### Worked example: volume per atom and density of states near the Fermi level of crystals of space group R3m that contain nitrogen

The values in the table are not measured but calculated: volume per atom and density of states near the Fermi level for 8 crystals of space group R3m that contain nitrogen, obtained with PBE in CP2K.

\begin{tabular}{lrr}
\hline
crystal & volume per atom (Å³) & DOS within 0.2 eV of the Fermi level (states/eV per atom) \\
\hline
In4Sb2PN & 28.637 & 0.203 \\
GaIn4As2N3 & 20.076 & 0.173 \\
Ga4AsP2N & 19.411 & 0.063 \\
Ge3N2 & 14.171 & 0.249 \\
ZrVSiN & 13.653 & 0.613 \\
ZrHfNO & 11.995 & 0.352 \\
Mo3N2 & 11.393 & 0.548 \\
ZrTi2MoN4 & 10.339 & 0.460 \\
\hline
\end{tabular}

If we order the crystals by density of states near the Fermi level, the volume per atom mostly falls along the list. Not every pair follows this. Although In4Sb2PN has a higher density of states near the Fermi level than Ga4AsP2N (0.203 states/eV per atom against 0.063 states/eV per atom), its volume per atom is larger (28.637 Å³ against 19.411 Å³).